For 9 films that contain bismuth, I calculated the mean nearest-neighbour distance and density of states near the Fermi level with PBEsol as implemented in VASP 6.6.1. The results are collected in the following table.

| crystal | crystal structure | film | mean nearest-neighbour distance (Å) | DOS within 0.2 eV of the Fermi level (states/eV per atom) |
|---|---|---|---|---|
| CaBi2(001) | Cmcm | 6.8 Å | 3.24 | 0.95 |
| Sn9Bi2(001) | – | 9 Å, Bi at the surface | 3.00 | 0.56 |
| Mg2Bi(010) | Amm2 | 3.5 Å | 2.92 | 0.28 |
| Ga5Bi2Sb3(100) | – | 14 Å, Bi at the surface | 2.82 | 0.44 |
| PdBi2(010) | C2/m | 8.5 Å | 2.76 | 0.51 |
| Lu2BiP(11-20) | R-3m | 8.0 Å | 2.75 | 0.30 |
| PdBi(11-20) | NiAs type | 4.3 Å | 2.67 | 0.56 |
| Bi3As2P(100) | – | 11 Å, P at the surface | 2.66 | 0.18 |
| ZnInNiBi(11-20) | P3m1 | 6.4 Å | 2.54 | 0.65 |

In this set, the mean nearest-neighbour distance is largest for CaBi2(001) and smallest for ZnInNiBi(11-20). The density of states near the Fermi level and the mean nearest-neighbour distance do not appear to be related in any clear way here.